This file holds band gap, electronic permittivity and static permittivity for 7 crystals of space group Cm. The values come from r2SCAN calculations run in the unnamed code.

| crystal | band gap (eV) | electronic relative permittivity | static relative permittivity |
|---|---|---|---|
| ScAl2InO6 | 4.0 | 3.709 | 22 |
| La2C2SO | 2.5 | 4.823 | 20 |
| ScGaO3 | 3.5 | 4.136 | 17 |
| NaYSeS | 2.5 | 5.050 | 13 |
| Sc2GeSnO7 | 4.3 | 3.635 | 12 |
| HfSnO4 | 3.3 | 3.709 | 11 |
| Al3InN4 | 2.7 | 4.812 | 9 |

Sorting by electronic permittivity roughly reverses the order by band gap. Crystals with a higher electronic permittivity mostly have a smaller band gap. One exception is ScGaO3. It has a higher electronic permittivity than HfSnO4 (4.136 against 3.709), but its band gap is larger (3.5 eV against 3.3 eV). The 3 crystals that contain scandium have a mean band gap of 3.9 eV. The others have a mean of 2.8 eV.